The following entries cover 10 crystals of three elements. Their effective electron mass, density and volume per atom are calculated values, obtained with SCAN in VASP. Unlike the other columns, the mean atomic mass comes from the formula rather than from the calculations.

| crystal | mean atomic mass (u) | electron mass (mₑ) | density (g/cm³) | volume per atom (Å³) |
|---|---|---|---|---|
| CsGeBr3 (cubic perovskite) | 89.05 | 0.11 | 4.405 | 33.57 |
| Al2GaAs3 (I-4m2) | 58.08 | 0.12 | 4.231 | 22.79 |
| GeSn2N4 (P2_1/m) | 52.30 | 0.14 | 5.693 | 15.25 |
| NaInO2 (P6_3/mmc) | 42.45 | 0.27 | 4.644 | 15.18 |
| B5As2P3 (R3m) | 29.68 | 0.31 | 3.979 | 12.39 |
| Sr2SnO4 (I4/mmm) | 51.14 | 0.36 | 5.723 | 14.84 |
| PbClF (P4/nmm) | 87.22 | 0.44 | 7.168 | 20.21 |
| NaLiO (P6_3/mmc) | 15.31 | 0.45 | 2.493 | 10.20 |
| ScInN2 (R-3m) | 46.95 | 0.72 | 6.508 | 11.98 |
| AlCuO2 (R-3m) | 30.63 | 0.72 | 5.170 | 9.84 |

On the whole, the volume per atom is smaller where the effective electron mass is larger. Compared with NaInO2, PbClF has the larger effective electron mass (0.44 mₑ against 0.27 mₑ) and yet the larger volume per atom (20.21 Å³ against 15.18 Å³).